The distance to the site's neighbours and change in volume per atom shown here were calculated for 9 point defects in crystals that contain cobalt with VASP at the PBE level.

| crystal | crystal structure | defect | mean distance to neighbours (Å) | change in volume (%) |
|---|---|---|---|---|
| CoAgO2 | P6_3/mmc | 8.33% Zn | 2.084 | 1.054 |
| Co2CuS4 | spinel | 6.25% P | 2.248 | -0.101 |
| CoSi2 | fluorite | 12.5% Ge | 2.370 | 2.004 |
| CoNi2Si6 | P-3m1 | 25% Cu | 2.412 | 2.241 |
| CoSi | P2_13 | Mn-doped, cell of 32 atoms | 2.545 | 0.536 |
| CoSb3 | Im-3 | 12.5% Ru | 2.603 | 1.200 |
| Co3W | P6_3/mmc | Zr-doped, cell of 24 atoms | 2.615 | 1.724 |
| Co3IrSi4 | R3 | 25% Ge | 2.650 | 3.041 |
| CoGe | P2_13 | Al-doped, cell of 32 atoms | 2.657 | -0.363 |

Distance to the site's neighbours and change in volume per atom do not appear to be linked in any clear way here.